### Crystals of three elements: Debye temperature and density

Listed below are 9 crystals of three elements with their Debye temperature and density, as obtained from PET-MAD-S 1.6 calculations in UPET. Mean atomic mass: obtained from the formula, not computed.

```
crystal           mean atomic mass (u)  elastic Debye temperature (K)  density (g/cm³)
NaSrSb (P-62m)                      77                          245.4              4.1
Ta3VC4 (Pm-3m)                      80                          524.9             12.5
Pt3IrSi4 (Pm)                      111                          340.5             12.4
NbSi3C4 (P3m1)                      28                          818.8              4.1
Al2CuIr (P4/mmm)                    77                          410.4              9.7
Hf5C2N3 (R-3m)                      96                          490.6             13.3
Ge4Sn7C3 (R3m)                      83                          278.1              6.0
ZrMo3N4 (P-6m2)                     54                          658.7              8.5
ZrHfN2 (Fdd2)                       74                          585.2             10.5
```

Where the mean atomic mass is higher, the Debye temperature is mostly lower. The tendency does not hold in every case. Compare Hf5C2N3 and NaSrSb: the former has the higher mean atomic mass (96 u against 77 u), but its Debye temperature is higher (490.6 K against 245.4 K).